## Calculated work function and density of states near the Fermi level of films with (100) faces

We calculate the work function and density of states near the Fermi level of 10 films with (100) faces with PBEsol in VASP, and the table below gives the results.

| crystal | crystal structure | film | work function (eV) | DOS within 0.2 eV of the Fermi level (states/eV per atom) |
|---|---|---|---|---|
| Au3Pd(100) | I4/mmm | 6.1 Å | 5.3 | 0.38 |
| PtGe(100) | Pnma | 5.7 Å | 5.0 | 0.59 |
| Si2GeC(100) | Pmn2_1 | 5.0 Å | 4.9 | 0.44 |
| InPd3(100) | I4/mmm | 8.2 Å | 4.7 | 0.57 |
| InNiPdSb(100) | – | 7 Å, In at the surface | 4.5 | 0.44 |
| ScCo2Si2(100) | I4/mmm | 3.7 Å | 4.5 | 0.89 |
| InPt2As(100) | Pmn2_1 | 3.7 Å | 4.4 | 0.64 |
| Fe4Ni(100) | – | 12 Å, Fe at the surface | 4.2 | 1.13 |
| Mn2Fe2Co(100) | C2/m | 11.5 Å | 4.2 | 1.26 |
| TaW(100) | – | 8 Å, Ta at the surface | 4.1 | 0.99 |

As a tendency, the table pairs a higher density of states near the Fermi level with a smaller work function. PtGe(100) and InNiPdSb(100) go against this tendency: PtGe(100) has the higher density of states near the Fermi level (0.59 states/eV per atom against 0.44 states/eV per atom), yet its work function is larger, 5.0 eV against 4.5 eV. The 3 crystals that contain palladium have a mean work function of 4.8 eV, the others one of 4.5 eV. TaW(100) gives the smallest work function we find in this table, 4.1 eV, while Au3Pd(100) gives the largest work function, 5.3 eV.